For 13 point defects in crystals that contain nitrogen we have calculated the density of states near the Fermi level, distance to the site's neighbours and change in volume per atom with PBE, and the runs were done in the unnamed plane-wave code. The results are tabulated below.

| crystal | crystal structure | defect | DOS within 0.4 eV of the Fermi level (states/eV per atom) | mean distance to neighbours (Å) | change in volume (%) |
|---|---|---|---|---|---|
| Zr6CN3 | R3 | S-doped, cell of 30 atoms | 0.5 | 2.4761 | 2.754 |
| Zr8CN7 | C2/m | 14.3% B | 0.3 | 2.3388 | 2.432 |
| TaMoCN | P3m1 | Bi-doped, cell of 32 atoms | 0.3 | 2.4444 | 2.381 |
| Hf3TiN2 | Cc | Bi-doped, cell of 36 atoms | 0.5 | 2.6051 | 1.960 |
| Hf3ZnN | Cmcm | C-doped, cell of 30 atoms | 0.6 | 2.2656 | 0.565 |
| WN | wurtzite | C-doped, cell of 36 atoms | 0.7 | 2.0518 | 0.424 |
| NbVN2 | Pmm2 | Ni-doped, cell of 32 atoms | 0.3 | 2.2413 | 0.395 |
| MoN | P6_3mc | C-doped, cell of 32 atoms | 0.4 | 2.1660 | 0.178 |
| HfTi4N5 | R-3m | Zr-doped, cell of 40 atoms | 0.4 | 2.2441 | 0.115 |
| Ta3Mo3N4 | P4mm | 5% O | 0.3 | 2.2605 | 0.097 |
| AlIn5Sb4N2 | Pm | 10% Ge | 0.2 | 1.9432 | -0.709 |
| W3Mo5N8 | Cm | V-doped, cell of 32 atoms | 0.4 | 2.1400 | -0.885 |
| Hf5N5O2 | C2/m | V-doped, cell of 36 atoms | 0.1 | 2.1386 | -1.182 |

On the whole, crystals with a larger change in volume per atom also have a larger distance to the site's neighbours. The tendency is not without exceptions. Compare C-doped WN and Ta3Mo3N4 with 5% O. Although C-doped WN has the larger change in volume per atom (0.424 %, with 0.097 % for Ta3Mo3N4 with 5% O), its distance to the site's neighbours is smaller, at 2.0518 Å against 2.2605 Å. Of the crystals listed, 3 contain carbon. Their mean distance to the site's neighbours is 2.4198 Å, whilst the others come to 2.2056 Å. The largest distance to the site's neighbours in the table belongs to Bi-doped Hf3TiN2 (2.6051 Å), and the smallest to AlIn5Sb4N2 with 10% Ge (1.9432 Å).